# Computed ionisation energy, mean nearest-neighbour distance and band gap for films that contain hafnium

All values in the table were calculated with PBEsol using GPAW. They cover the ionisation energy, mean nearest-neighbour distance and band gap of 7 films that contain hafnium.

| crystal | crystal structure | film | ionisation energy (eV) | mean nearest-neighbour distance (Å) | band gap (eV) |
|---|---|---|---|---|---|
| HfSiC2(11-20) | R3m | 6.6 Å | 3.9 | 1.919 | 0.82 |
| HfSnS3(010) | Pnma | 5.5 Å | 5.8 | 2.454 | 1.55 |
| MgHfTiO5(001) | C2/m | 10.1 Å | 5.7 | 1.923 | 1.86 |
| HfTiO4(001) | – | 7 Å, O at the surface | 7.2 | 1.919 | 3.08 |
| ZrHfO4(001) | P2_1/c | 5.4 Å | 6.8 | 1.960 | 3.57 |
| HfO2(001) | P2_1/c | 5.2 Å | 7.2 | 1.983 | 4.22 |
| HfSiO4(100) | P-42_1m | 9.0 Å | 7.5 | 1.753 | 4.36 |

HfSiO4(100) marks the upper end of the ionisation energy range with 7.5 eV, and HfSiC2(11-20) the lower end with 3.9 eV. Across the table, ionisation energy and band gap largely rise together. The trend does not hold for HfSnS3(010) compared with MgHfTiO5(001). With an ionisation energy of 5.8 eV against 5.7 eV, HfSnS3(010) still has the smaller band gap, 1.55 eV against 1.86 eV.